We calculated the longitudinal speed of sound and maximum zone-centre phonon frequency without LO shift of 11 crystals that contain molybdenum with MACE-MPA-0, using MACE, and the results are collected in the table. The mean atomic mass is not a calculated result. It follows directly from the formula. It should be said that such calculations cannot tell us whether each of these crystals can actually be made. Some are known only on paper.

| crystal | structure | mean atomic mass (u) | longitudinal speed of sound (km/s) | max. phonon at Γ, no LO shift (cm⁻¹) |
|---|---|---|---|---|
| PtIrMo6 | Pm-3 | 120 | 5.5 | 155.0 |
| Ru4WMo3 | P-6m2 | 109 | 5.6 | 166.8 |
| NiMo3 | Pm-3n | 87 | 6.4 | 206.7 |
| Al2FeCo4Mo | R-3m | 55 | 6.4 | 315.0 |
| Nb2Mo2Si5Ge3 | Amm2 | 61 | 7.2 | 353.7 |
| RuMo3N4 | P-6m2 | 56 | 7.6 | 587.5 |
| WMo3N4 | P-3m1 | 66 | 8.1 | 616.0 |
| CrWMo2N4 | P3m1 | 60 | 8.0 | 616.5 |
| WMo3N4 | P-6m2 | 66 | 8.0 | 620.8 |
| Hf2Nb2MoC5 | R-3m | 70 | 7.3 | 675.4 |
| HfTi2MoO8 | C2/m | 42 | 7.4 | 734.2 |

No crystal in the table exceeds WMo3N4 (P-3m1) in longitudinal speed of sound, which reaches 8.1 km/s there, and none falls below PtIrMo6, at 5.5 km/s. The maximum zone-centre phonon frequency without LO shift and the longitudinal speed of sound tend to move together. A higher maximum zone-centre phonon frequency without LO shift usually comes with a higher longitudinal speed of sound, but not in every case. One exception is HfTi2MoO8 compared with WMo3N4 (P-3m1). Although the maximum zone-centre phonon frequency without LO shift of HfTi2MoO8 is higher, at 734.2 cm⁻¹ against 616.0 cm⁻¹, its longitudinal speed of sound of 7.4 km/s is lower than the 8.1 km/s of WMo3N4 (P-3m1). Among the crystals, 4 contain nitrogen. Their mean longitudinal speed of sound is 7.9 km/s, whereas that of the others is 6.5 km/s.